Crystals of space group P3_221: elastic constant C33, longitudinal speed of sound and maximum zone-centre phonon frequency without LO shift

This table holds calculated values of the elastic constant C33, longitudinal speed of sound and maximum zone-centre phonon frequency without LO shift for 6 crystals of space group P3_221, obtained with PBE in VASP.

```
crystal  C33 (GPa)  longitudinal speed of sound (km/s)  max. phonon at Γ, no LO shift (cm⁻¹)
SiO2          88.4                                5.95                               1137.41
Se            70.6                                2.02                                229.93
Te            63.1                                2.58                                129.79
SnO2          43.8                                2.32                                752.95
GeO2          94.2                                4.20                                882.41
HgTe          31.0                                1.60                                166.81
```

SiO2 has the highest longitudinal speed of sound in the table, 5.95 km/s, and HgTe has the lowest, 1.60 km/s. On the whole, the elastic constant C33 rises with the longitudinal speed of sound, with some exceptions. An exception is SiO2: its longitudinal speed of sound of 5.95 km/s is higher than that of GeO2 (4.20 km/s), while its elastic constant C33 of 88.4 GPa is lower than that of GeO2 (94.2 GPa). The 3 crystals that contain oxygen have a mean longitudinal speed of sound of 4.16 km/s, the others a mean of 2.07 km/s.